### Calculated values of density, mean nearest-neighbour distance and effective electron mass: crystals of four elements

The following values of density, mean nearest-neighbour distance and effective electron mass for 16 crystals of four elements are calculated, not measured. The calculations used PBE as implemented in the unnamed code. The mean atomic mass is not a calculated result but follows directly from the formula.

| crystal | structure | density (g/cm³) | mean nearest-neighbour distance (Å) | electron mass (mₑ) | mean atomic mass (u) |
|---|---|---|---|---|---|
| InAg3Bi2O6 | C2/m | 7.5 | 2.15 | 0.503 | 79.37 |
| CsAu3PCl | P3m1 | 6.7 | 2.59 | 0.164 | 131.71 |
| HfTiGe2O6 | P4/mmm | 6.0 | 2.11 | 0.265 | 46.76 |
| ZrHfSi2O8 | Pm | 5.7 | 1.75 | 1.936 | 37.82 |
| In4AsPO10 | P1 | 5.6 | 1.84 | 0.556 | 45.32 |
| ZrHfTi2O8 | C222 | 5.2 | 2.00 | 0.805 | 41.12 |
| BaNbSbO6 | P312 | 5.1 | 2.09 | 0.658 | 49.78 |
| Sc3GaIn2N6 | R3 | 5.0 | 2.06 | 0.199 | 43.19 |
| Al2CuAgSe4 | I-4 | 4.7 | 2.46 | 0.115 | 67.66 |
| YScAl2O6 | Imm2 | 4.7 | 1.95 | 1.498 | 28.38 |
| AlInSbP | Cm | 4.4 | 2.53 | 0.062 | 73.63 |
| Sr3Li4PbN4 | I-42m | 4.3 | 2.18 | 1.143 | 46.15 |
| AlBAsN | P3m1 | 4.2 | 1.80 | 0.256 | 31.68 |
| Al4In2As5P | Cm | 4.1 | 2.47 | 0.079 | 61.93 |
| Ca2ScVO6 | I4/m | 3.9 | 2.02 | 1.001 | 27.20 |
| Mg2TiSiO6 | R3 | 3.8 | 1.87 | 2.113 | 22.06 |

Crystals with a larger mean nearest-neighbour distance generally have a higher mean atomic mass as well, though not without exception. The tendency does not hold for Ca2ScVO6 and In4AsPO10. Although Ca2ScVO6 has a larger mean nearest-neighbour distance (2.02 Å, against 1.84 Å for In4AsPO10), its mean atomic mass of 27.20 u is lower than the 45.32 u of In4AsPO10. The largest mean nearest-neighbour distance here belongs to CsAu3PCl (2.59 Å), and the smallest to ZrHfSi2O8 (1.75 Å).